**Crystals that contain scandium: mean nearest-neighbour distance, effective hole mass and effective electron mass**

For 15 crystals that contain scandium, the mean nearest-neighbour distance, effective hole mass and effective electron mass were calculated with AM05 using SIESTA, and the results are collected in the table below.

\begin{tabular}{lrrr}
\hline
crystal & mean nearest-neighbour distance (Å) & hole mass (mₑ) & electron mass (mₑ) \\
\hline
ScGaCu2O4 (P-3m1) & 1.893 & 1.402 & 0.461 \\
ScGaO3 (R3c) & 1.971 & 1.886 & 0.484 \\
Sc2AlInN4 (Cm) & 2.159 & 0.475 & 0.511 \\
Sc2AlGa3N6 (Cm) & 1.960 & 0.747 & 0.236 \\
ScAlO3 (R-3c) & 1.915 & 0.893 & 1.998 \\
Sc2AlBiO6 (R-3) & 2.010 & 2.378 & 1.578 \\
KMgScN2 (P-4m2) & 2.303 & 1.637 & 0.396 \\
Y2ScAlO6 (P-6m2) & 2.015 & 1.345 & 0.897 \\
LuScP2O8 (I-4m2) & 1.663 & 2.646 & 2.801 \\
Sc2AlGaN4 (I-4) & 1.968 & 2.696 & 1.633 \\
Y2Sc2InN5 (R3m) & 2.318 & 0.418 & 0.328 \\
Sc2GaInS6 (P-3m1) & 2.516 & 0.182 & 0.143 \\
Sc2AlGaN4 (P-1) & 2.115 & 0.401 & 0.376 \\
ScAgO2 (P6\_3/mmc) & 2.081 & 1.713 & 0.569 \\
LaY2ScO6 (R3) & 2.169 & 1.924 & 0.907 \\
\hline
\end{tabular}

Crystals with a larger effective hole mass tend, on the whole, to have a larger effective electron mass as well. An exception is ScGaO3 compared with ScAlO3: although the effective hole mass of ScGaO3 is larger (1.886 mₑ against 0.893 mₑ), its effective electron mass is smaller (0.484 mₑ against 1.998 mₑ). Splitting the table, the 3 entries that contain indium average 0.327 mₑ in effective electron mass, compared with 1.028 mₑ for the others.